The table below lists the band gap, surface energy, mean nearest-neighbour distance and electron affinity of 7 films that contain selenium, calculated with r2SCAN in the unnamed code.

| crystal | crystal structure | film | band gap (eV) | surface energy (J/m²) | mean nearest-neighbour distance (Å) | electron affinity (eV) |
|---|---|---|---|---|---|---|
| Hg2SeS(11-20) | P3m1 | 6.4 Å | 1.323 | 0.213 | 2.54 | 4.53 |
| PbSe(001) | rock salt | 6.2 Å | 1.688 | 0.165 | 2.79 | 2.90 |
| Ag2SiSe3(100) | Cmc2_1 | 6.0 Å | 1.869 | 0.164 | 2.37 | 3.77 |
| Mg2Hg2SeS3(11-20) | R3m | 8.4 Å | 2.004 | 0.400 | 2.44 | 4.26 |
| Cd2HgSeS2(010) | Cm | 4.1 Å | 2.045 | 0.294 | 2.49 | 3.93 |
| MgCd5SeS5(10-10) | P31m | 18.6 Å | 2.104 | 0.428 | 2.50 | 4.22 |
| ZnSe(11-20) | wurtzite | 8.1 Å | 2.687 | 0.370 | 2.39 | 3.45 |

The surface energy tends to be higher where the band gap is larger, although the trend is not strict. One departure from the trend involves Ag2SiSe3(100) and Hg2SeS(11-20): Ag2SiSe3(100) has the larger band gap of the two (1.869 eV versus 1.323 eV) but the lower surface energy (0.164 J/m² versus 0.213 J/m²). Among the crystals considered, ZnSe(11-20) has the largest band gap (2.687 eV) and Hg2SeS(11-20) the smallest (1.323 eV).